For 7 crystals of space group R-3m that contain hydrogen we compute the elastic constant C44, lattice parameter a and Young's modulus with PET-OMat-S in UPET. The table gives the values.

\begin{tabular}{lrrr}
\hline
crystal & C44 (GPa) & a (Å) & Young's modulus (GPa) \\
\hline
LaScH4 & 35.18 & 3.6841 & 94.78 \\
ZrNbH4 & 31.61 & 3.3251 & 108.59 \\
LaGdH6 & 30.06 & 3.8279 & 91.74 \\
LaNdH6 & 28.77 & 3.8864 & 82.02 \\
LaCeH6 & 24.87 & 3.9018 & 67.79 \\
ZrHfV2H8 & 23.63 & 3.1912 & 81.00 \\
LaLuH6 & 23.31 & 3.7376 & 85.57 \\
\hline
\end{tabular}

Among the crystals, LaScH4 reaches the highest elastic constant C44 with 35.18 GPa, while LaLuH6 shows the lowest elastic constant C44 with 23.31 GPa. The table shows a tendency for the elastic constant C44 to increase with the Young's modulus. A case that does not fit is the comparison of LaLuH6 (Young's modulus 85.57 GPa, elastic constant C44 23.31 GPa) with LaCeH6 (Young's modulus 67.79 GPa, elastic constant C44 24.87 GPa), where the higher Young's modulus is accompanied by a lower elastic constant C44.